Effective hole mass, heat capacity at 300 K, linear thermal expansion coefficient at 300 K and Grüneisen parameter across a set of crystals that contain gallium

The table below lists the effective hole mass, heat capacity at 300 K, linear thermal expansion coefficient at 300 K and Grüneisen parameter of 6 crystals that contain gallium, all calculated with PBEsol in VASP.

| crystal | structure | hole mass (mₑ) | isobaric heat capacity at 300 K (J/(K·mol of atoms)) | linear thermal expansion at 300 K (×10⁻⁶/K) | Grüneisen parameter at 300 K |
|---|---|---|---|---|---|
| AlGaBP3 | P3m1 | 0.274 | 19.95 | 4.2 | 0.6 |
| Ca3Ga3GeSn2H3 | R3 | 0.087 | 20.38 | 16.9 | 1.3 |
| AlGa2P3 | P3m1 | 0.243 | 21.47 | 4.0 | 0.6 |
| Ga3InP4 | I-42m | 0.200 | 22.11 | 4.6 | 0.6 |
| Ga2S3 | Cc | 0.676 | 22.34 | 9.5 | 0.6 |
| AlGaCu2Se4 | I-4 | 0.197 | 23.40 | 7.2 | 0.9 |

In these crystals, a larger Grüneisen parameter generally goes along with a smaller effective hole mass. The effective hole mass ranges from 0.087 mₑ for Ca3Ga3GeSn2H3 to 0.676 mₑ for Ga2S3.